The table lists the minimum direct gaps of 9 crystals of three elements, calculated with HSE06 in Quantum ESPRESSO 7.5. Before these calculations, all structures had been relaxed with PBE. Only the mean atomic mass is not a calculated value. It is derived from the formula.

| crystal | mean atomic mass (u) | minimum direct gap (eV) |
|---|---|---|
| BaSc2Si2 (P4mm) | 57 | 1.31 |
| YScO3 (cubic perovskite) | 36 | 3.87 |
| HfTiO4 (P-4m2) | 48 | 3.92 |
| BaZrO3 (cubic perovskite) | 55 | 4.90 |
| YScO3 (P3m1) | 36 | 5.59 |
| YAlO3 (R32) | 33 | 5.89 |
| AlPO4 (P2_1) | 20 | 7.15 |
| KZnF3 (cubic perovskite) | 32 | 7.38 |
| KBH4 (F-43m) | 9 | 7.69 |

Crystals with a larger minimum direct gap mostly have a lower mean atomic mass. The tendency does not hold for BaZrO3 and YScO3 (cubic perovskite). With a minimum direct gap of 4.90 eV against 3.87 eV, BaZrO3 still has a mean atomic mass of 55 u, which is higher than the 36 u of YScO3 (cubic perovskite).